Table of volume per atom and density of states near the Fermi level for crystals that contain tungsten

Using PBEsol as implemented in VASP 6.6.1, the volume per atom and density of states near the Fermi level of 12 crystals that contain tungsten were calculated. The results are shown below.

| crystal | volume per atom (Å³) | DOS within 0.2 eV of the Fermi level (states/eV per atom) |
|---|---|---|
| RhW (P4/mmm) | 14.47 | 0.5 |
| Ti4WC2N3 (R3m) | 9.65 | 0.4 |
| SrNiWAs2 (I-4m2) | 19.60 | 0.8 |
| Ti3Ir2W3 (Pmm2) | 15.18 | 0.6 |
| TaWMo3As5 (P3m1) | 16.11 | 0.5 |
| CoPd2W2Si4 (P3m1) | 14.92 | 0.6 |
| W3Mo (P2_1/m) | 15.63 | 0.5 |
| TaWN2 (Pmm2) | 10.36 | 0.4 |
| ZrW2N3 (Immm) | 10.53 | 0.4 |
| TaNbRuW (F-43m) | 15.84 | 0.6 |
| PtIrW6 (P4/mmm) | 15.37 | 0.8 |
| HfWC2 (R-3m) | 11.07 | 0.3 |

SrNiWAs2 shows the largest volume per atom in the table (19.60 Å³), while the smallest belongs to Ti4WC2N3 (9.65 Å³). The volume per atom and the density of states near the Fermi level tend to rise together: a larger volume per atom usually comes with a higher density of states near the Fermi level.

For TaWMo3As5 (volume per atom 16.11 Å³, density of states near the Fermi level 0.5 states/eV per atom) and Ti3Ir2W3 (volume per atom 15.18 Å³, density of states near the Fermi level 0.6 states/eV per atom), the tendency fails: the larger volume per atom belongs to TaWMo3As5, yet its density of states near the Fermi level is lower. W3Mo and CoPd2W2Si4 form a further exception. The volume per atom of W3Mo is larger (15.63 Å³ versus 14.92 Å³), while its density of states near the Fermi level (0.5 states/eV per atom) is lower than that of CoPd2W2Si4 (0.6 states/eV per atom). The 3 crystals that contain nitrogen have a mean volume per atom of 10.18 Å³, and the others one of 15.35 Å³. A similar volume per atom does not mean a similar density of states near the Fermi level here: Ti3Ir2W3 and PtIrW6 have volumes per atom of 15.18 Å³ and 15.37 Å³, but densities of states near the Fermi level of 0.6 states/eV per atom and 0.8 states/eV per atom.